Data on maximum atomic spin moment and work function for films with (100) faces

Calculations with AM05 in SIESTA supplied the maximum atomic spin moment and work function shown here for 13 films with (100) faces. Before the calculations, each structure was relaxed with PBEsol.

```
crystal            crystal structure                    film  max. spin moment of an atom (μB)  work function (eV)
LaMnSi(100)                   P4/nmm                   8.0 Å                              1.23               2.468
Ba2Mn2Se2OF2(100)             I4/mmm                   8.5 Å                              4.35               2.521
RbMnTe2(100)                   I-4m2                   6.5 Å                              4.52               3.523
Fe4Ni(100)                      C2/m                   5.7 Å                              2.95               3.799
LaFeGe3(100)                    I4mm                   4.3 Å                              2.34               3.804
Fe3Ni2(100)                     C2/m                   5.7 Å                              2.67               4.183
NbCrO4(100)                    I-4m2                   5.8 Å                              2.66               4.393
Ta2FeO6(100)                P4_2/mnm                   4.8 Å                              3.53               4.617
AlCoRh2(100)                       –  8 Å, Al at the surface                              1.60               4.713
FeP(100)                        Pnma                  10.2 Å                              1.14               4.763
CoCu(100)                       C2/m                  12.1 Å                              1.61               4.766
CoNiRh2(100)                       –  8 Å, Ni at the surface                              1.81               4.976
NbMnO4(100)                    I-4m2                   5.8 Å                              3.97               5.552
```

- At 4.52 μB, the maximum atomic spin moment of RbMnTe2(100) is the largest listed. FeP(100) sits at the other end with 1.14 μB.
- Sorted by maximum atomic spin moment, the crystals fall in no recognizable order of work function.
- The 4 crystals that contain oxygen have a mean maximum atomic spin moment of 3.63 μB, the others one of 2.21 μB.